We calculate the shear modulus, minimum optical phonon frequency and mean nearest-neighbour distance of 13 crystals of space group R3 with PET-OMat-S, using UPET, and collect the results below.

```
crystal,shear modulus (GPa),min. optical phonon at Γ (cm⁻¹),mean nearest-neighbour distance (Å)
Ag6MoSiO8,11.48,43.9,1.89
Ti2MnSnO6,31.04,86.9,1.97
Ti3Nb3SnSb,35.78,86.1,2.71
Ti2MnPbO6,42.98,97.1,1.97
LaTi2SbO6,45.96,76.5,2.07
Ni3IrSi4,49.05,109.6,2.38
BaHfTi2O6,53.10,94.6,2.10
TiIn3O6,54.03,102.4,2.08
Al4CuPt3,58.71,80.2,2.58
ScFe2RuO6,64.01,172.2,2.01
Fe4Si3Sn,87.35,141.8,2.34
Li2IrMoO6,93.39,140.1,1.95
CrCo3Si4,102.41,175.6,2.30
```

The shear modulus ranges from 11.48 GPa for Ag6MoSiO8 up to 102.41 GPa for CrCo3Si4. In general, where the minimum optical phonon frequency is higher, the shear modulus is higher too. One exception is Ti2MnPbO6 compared with Al4CuPt3. Its minimum optical phonon frequency is higher (97.1 cm⁻¹ against 80.2 cm⁻¹), while its shear modulus is lower (42.98 GPa against 58.71 GPa).